The table lists band gap, ionisation energy and electron affinity for 10 films that contain lithium. All values were calculated with HSE06@PBE in GPAW. The crystal structures were relaxed beforehand with PBEsol.

```
crystal           crystal structure                     film  band gap (eV)  ionisation energy (eV)  electron affinity (eV)
Li3N(11-20)                  P6/mmm                   12.6 Å            1.6                    4.38                    2.74
LiBiTeSe(100)                Pmn2_1                    4.4 Å            1.8                    5.19                    3.38
Li3Ag2I5(001)                     –  15 Å, Ag at the surface            1.9                    5.68                    3.77
LiYO2(010)                   P2_1/c                    6.1 Å            4.3                    5.79                    1.49
Na3Li3I2Cl4(110)               P2/m                   10.4 Å            4.2                    6.45                    2.24
LiGaO2(11-20)                  R-3m                    4.4 Å            3.6                    6.81                    3.17
LiAlO2(001)                P4_12_12                    7.8 Å            5.5                    7.63                    2.17
LiTaO3(11-20)                   R3c                    7.7 Å            4.9                    8.19                    3.25
CaLi2GeO4(100)                I-42m                    7.7 Å            5.2                    8.40                    3.23
LiF(001)                  rock salt                   16.0 Å            8.7                    9.45                    0.72
```

Crystals with a higher ionisation energy mostly have a larger band gap as well. The trend does not hold for LiGaO2(11-20) and LiYO2(010). Although the ionisation energy of LiGaO2(11-20) is higher (6.81 eV versus 5.79 eV), its band gap is smaller (3.6 eV versus 4.3 eV).